Table of calculated elastic constant C33, Debye temperature and formation energy: crystals of space group P3m1

The values in this table come from PET-OMAD-S calculations in UPET and cover the elastic constant C33, Debye temperature and formation energy of 9 crystals of space group P3m1.

| crystal | C33 (GPa) | elastic Debye temperature (K) | formation energy (eV/atom) |
|---|---|---|---|
| Zn6Cd2SeS7 | 130.77 | 293.9 | −0.741 |
| Ga3In2AuAs6 | 105.83 | 204.7 | −0.136 |
| RbGaSbH | 30.31 | 209.9 | −0.328 |
| HfWMoC3 | 440.46 | 506.9 | −0.283 |
| Zn3CdS4 | 136.60 | 303.5 | −0.758 |
| Ta2NbMoC2 | 404.18 | 398.0 | −0.509 |
| InCuAu2 | 182.60 | 165.1 | 0.057 |
| Zn2Cd2TeS3 | 114.86 | 222.4 | −0.555 |
| InAu2Pd | 217.40 | 169.2 | −0.109 |

Ranking the crystals by Debye temperature and by formation energy gives broadly opposite orders, with a higher Debye temperature usually meaning a lower formation energy. Counter to this tendency, the formation energy of HfWMoC3 (−0.283 eV/atom) is higher than that of Zn6Cd2SeS7 (−0.741 eV/atom), even though the Debye temperature of HfWMoC3 is higher (506.9 K vs 293.9 K).